### Calculated mean nearest-neighbour distance and minimum direct gap of crystals of space group Pm

We start with a table of 7 crystals of space group Pm. Its columns show the mean nearest-neighbour distance and minimum direct gap, each calculated with CP2K at the PBE+D3(BJ) level.

```
crystal,mean nearest-neighbour distance (Å),minimum direct gap (eV)
Si3Ge2SnN8,1.78,2.67
SiGeSn2O8,1.91,1.10
Al3InAs2P2,2.42,1.15
Al2In4SbP5,2.47,0.22
In4SeS3,2.56,1.38
Cd3HgSe4,2.66,0.15
BiSb3Te2Se4,2.87,0.20
```

The mean nearest-neighbour distance ranges from 1.78 Å for Si3Ge2SnN8 up to 2.87 Å for BiSb3Te2Se4. Broadly speaking, where the minimum direct gap is larger, the mean nearest-neighbour distance is smaller. Compare In4SeS3 with SiGeSn2O8. Although In4SeS3 has the larger minimum direct gap of the two (1.38 eV and 1.10 eV), its mean nearest-neighbour distance of 2.56 Å is larger than the 1.91 Å of SiGeSn2O8.